Table of surface energy, work function and mean nearest-neighbour distance for films with (110) faces

11 films with (110) faces. Columns: surface energy, work function and mean nearest-neighbour distance. Values calculated with PBEsol, run in SIESTA 5.4.2.

```
crystal       crystal structure    film  surface energy (J/m²)  work function (eV)  mean nearest-neighbour distance (Å)
Cr2In(110)               I4/mmm   8.5 Å                   1.72                4.53                                 2.36
Sn(110)                     fcc   8.4 Å                   0.52                3.96                                 3.16
ZnRu2Ge(110)             P4/mmm   8.4 Å                   2.04                4.57                                 2.54
TiNbCu2(110)               P4mm   8.8 Å                   2.38                4.03                                 2.54
Ti2CuRu(110)             P4/mmm   4.3 Å                   2.30                3.80                                 2.48
CdO(110)              rock salt   8.3 Å                   1.61                4.70                                 2.29
Al2NiRh(110)             P4/mmm   6.3 Å                   2.03                4.70                                 2.48
MgPd(110)             CsCl type  11.3 Å                   1.36                3.84                                 2.69
SrLi4N2(110)           I4_1/amd   5.3 Å                   1.33                1.63                                 2.00
TiN(110)              rock salt  10.5 Å                   3.16                2.92                                 2.05
LiIn(110)             CsCl type  14.2 Å                   0.58                3.29                                 2.94
```

The table gives no clear link between mean nearest-neighbour distance and work function.